Calculated values of lattice parameter b, band gap and mean nearest-neighbour distance are given for 10 crystals of space group P-1 that contain silicon. All calculations were carried out in the unnamed plane-wave code at the PBEsol level.

| crystal | b (Å) | band gap (eV) | mean nearest-neighbour distance (Å) |
|---|---|---|---|
| Al2SiO5 | 7.14 | 5.547 | 1.724 |
| SiGe2SnO8 | 5.30 | 1.797 | 1.844 |
| SiGeSn2O8 | 5.37 | 1.560 | 1.857 |
| ZrSiGeSnO8 | 5.39 | 2.384 | 1.858 |
| Si4GeSn | 6.91 | 0.376 | 2.392 |
| PdPt3Si4 | 6.62 | 0.000 | 2.423 |
| Cr2WMoSi8 | 6.26 | 0.000 | 2.519 |
| ZrHfTi2Si4 | 6.71 | 0.000 | 2.520 |
| ZrHfSi4 | 5.17 | 0.000 | 2.555 |
| Zr3HfSi8 | 7.34 | 0.000 | 2.559 |

In general, a larger mean nearest-neighbour distance goes with a smaller band gap in this table, although the relation does not hold for every pair. An exception to this tendency is ZrSiGeSnO8: its mean nearest-neighbour distance is larger than that of SiGe2SnO8 (1.858 Å against 1.844 Å), yet its band gap is larger (2.384 eV against 1.797 eV). At the upper end of the range of mean nearest-neighbour distance lies Zr3HfSi8 with 2.559 Å. At the lower end lies Al2SiO5 with 1.724 Å.